# Calculated mean nearest-neighbour distance and surface energy for films with (110) faces that contain palladium

The table below gives the mean nearest-neighbour distance and surface energy of 13 films with (110) faces that contain palladium, calculated with PET-MAD-S 1.6 in UPET 0.3.1.

| crystal | crystal structure | film | mean nearest-neighbour distance (Å) | surface energy (J/m²) |
|---|---|---|---|---|
| PdPb4(110) | Ccce | 5.9 Å | 2.92 | 0.308 |
| PdSe2(110) | Pa-3 | 6.6 Å | 2.40 | 0.560 |
| PdAsSe(110) | P2_13 | 12.9 Å | 2.43 | 0.780 |
| Pd2SiGe(110) | P4/mmm | 6.5 Å | 2.56 | 0.867 |
| LiMgPdSn(110) | F-43m | 9.1 Å | 2.71 | 0.932 |
| Li2GaPd(110) | F-43m | 10.6 Å | 2.54 | 0.953 |
| InAuPdPt(110) | Pmm2 | 9.5 Å | 2.77 | 1.070 |
| YPdGe(110) | half-Heusler | 4.5 Å | 2.59 | 1.168 |
| AuPd(110) | P4/mmm | 10.0 Å | 2.80 | 1.361 |
| Zn2PdPt(110) | Pmmm | 8.7 Å | 2.59 | 1.377 |
| LiCuPd2(110) | Heusler | 8.5 Å | 2.53 | 1.400 |
| CuPd(110) | CsCl type | 14.7 Å | 2.57 | 1.652 |
| Pd(110) | fcc | 13.9 Å | 2.72 | 1.843 |

Of the crystals listed, Pd(110) has the highest surface energy, at 1.843 J/m², and PdPb4(110) the lowest surface energy, at 0.308 J/m². There is no evident trend linking the mean nearest-neighbour distance to the surface energy across these entries.